### Calculated band gaps of crystals of space group P-4m2

Below are 14 crystals of space group P-4m2. The band gaps in the table come from mBJ calculations run in VASP 6.6.1. All geometries come from an earlier relaxation with r2SCAN. The mean atomic mass column needs no calculation, since it is fixed by the formula.

| crystal | mean atomic mass (u) | band gap (eV) |
|---|---|---|
| LuNbO4 | 55.31 | 2.094 |
| MgZnO2 | 30.42 | 3.817 |
| LaNbO4 | 49.30 | 2.300 |
| Al3CuAs2Te2 | 68.69 | 1.309 |
| TaBiO4 | 75.65 | 2.226 |
| Al3CuAs2S2 | 44.81 | 1.765 |
| Ga2SbAs | 84.03 | 0.724 |
| ScNbO4 | 33.64 | 2.827 |
| GaAlAs2 | 61.64 | 1.853 |
| Cd2TeSe | 107.85 | 1.615 |
| YNbO4 | 40.97 | 2.669 |
| YTaO4 | 55.64 | 3.869 |
| In2SbAs | 106.58 | 0.191 |
| Zr3HfO8 | 48.35 | 5.138 |

There is a tendency for the band gap to be smaller where the mean atomic mass is higher. The trend breaks for YTaO4 and Al3CuAs2S2. Although YTaO4 has the higher mean atomic mass of the two (55.64 u and 44.81 u), its band gap is larger, at 3.869 eV against 1.765 eV. LaNbO4 and Zr3HfO8 have nearly the same mean atomic mass (49.30 u and 48.35 u), but clearly different band gaps: 2.300 eV and 5.138 eV.